Calculated degrees of spin polarisation near the Fermi level for crystals that contain chromium

We look at 7 crystals that contain chromium. Their degrees of spin polarisation near the Fermi level were calculated with WC. The code was GPAW. Unlike the other columns, the mean atomic mass is not computed. The formula gives it.

| crystal | mean atomic mass (u) | degree of spin polarisation (%) |
|---|---|---|
| LaCrGe3 (P6_3/mmc) | 81.8 | 58.4 |
| CrFe3 (P4/mmm) | 54.9 | 35.8 |
| YCrGe3 (P6_3/mmc) | 71.8 | 49.4 |
| CrAlFe2 (Heusler) | 47.7 | 81.3 |
| CrSi2 (fluorite) | 36.1 | 14.1 |
| CrFe3 (R-3m) | 54.9 | 21.9 |
| CrB2 (P6/mmm) | 24.5 | 52.4 |

Is mean atomic mass related to degree of spin polarisation near the Fermi level in this table? Not in any clear way. The degree of spin polarisation near the Fermi level ranges from 14.1 % for CrSi2 to 81.3 % for CrAlFe2.